### Density of states near the Fermi level and change in volume per atom for point defects in crystals that contain gallium

For 13 point defects in crystals that contain gallium I ran r2SCAN calculations in VASP. The table gives the resulting density of states near the Fermi level and change in volume per atom.

```
crystal	crystal structure	defect	DOS within 0.4 eV of the Fermi level (states/eV per atom)	change in volume (%)
Cr2GaC	P6_3/mmc	12.5% N	0.87	0.1
Ga5Sb3As2	R3m	20% Ge	0.26	2.5
GaIn2BiP2	P3m1	Sn-doped, cell of 24 atoms	0.09	-0.8
Ti5Ga4	P6_3/mcm	10% Hf	0.97	1.9
Ga3Pd7	C2/m	7.14% In	0.31	1.8
Nb6AlGa	Pm-3	Zn-doped, cell of 32 atoms	1.17	-0.1
ZrAl2Ga	I4/mmm	Sn-doped, cell of 36 atoms	0.29	1.1
Nb3Ga	Pm-3n	12.5% Al	1.18	0.0
GaCuS2	R-3m	Ge-doped, cell of 28 atoms	0.33	0.5
MgGaNi2	Heusler	Mn-doped, cell of 32 atoms	0.52	-0.4
GaBSb2	R3m	7.14% Ge	0.10	-2.4
Ga2SbAs	R3m	Ge-doped, cell of 28 atoms	0.13	-0.4
GaIn2SbAs2	P3m1	25% Sn	0.18	2.3
```

Ga5Sb3As2 with 20% Ge has the largest change in volume per atom in the table, 2.5 %. GaBSb2 with 7.14% Ge has the smallest, -2.4 %. In this table the change in volume per atom does not follow the density of states near the Fermi level in any clear way. Crystals that contain arsenic (3 of them) show a mean change in volume per atom of 1.5 %. The others show 0.2 %.